Films with (0001) faces that contain sulfur: calculated band gap and mean nearest-neighbour distance

The following table summarises calculated band gap and mean nearest-neighbour distance for 7 films with (0001) faces that contain sulfur, obtained with PBE in GPAW.

| crystal | crystal structure | film | band gap (eV) | mean nearest-neighbour distance (Å) |
|---|---|---|---|---|
| TeS(0001) | – | 8 Å, S at the surface | 0.00 | 2.34 |
| CuS(0001) | P6_3/mmc | 22.0 Å | 0.00 | 2.22 |
| Rh4Ir2S9(0001) | – | 8 Å, Ir at the surface | 0.15 | 2.28 |
| Rh2S3(0001) | – | 8 Å, Rh at the surface | 0.21 | 2.29 |
| Al2Rh4S9(0001) | – | 8 Å, Al at the surface | 0.83 | 2.34 |
| In2Rh4S9(0001) | – | 8 Å, In at the surface | 1.02 | 2.36 |
| In2S3(0001) | R-3c | 6.0 Å | 1.27 | 2.47 |

In these crystals, a larger band gap generally goes along with a larger mean nearest-neighbour distance. The trend does not hold for every pair. For Rh4Ir2S9(0001) the band gap is 0.15 eV, larger than the 0.00 eV of TeS(0001), but the mean nearest-neighbour distance of Rh4Ir2S9(0001) is 2.28 Å, which is smaller than the 2.34 Å found for TeS(0001).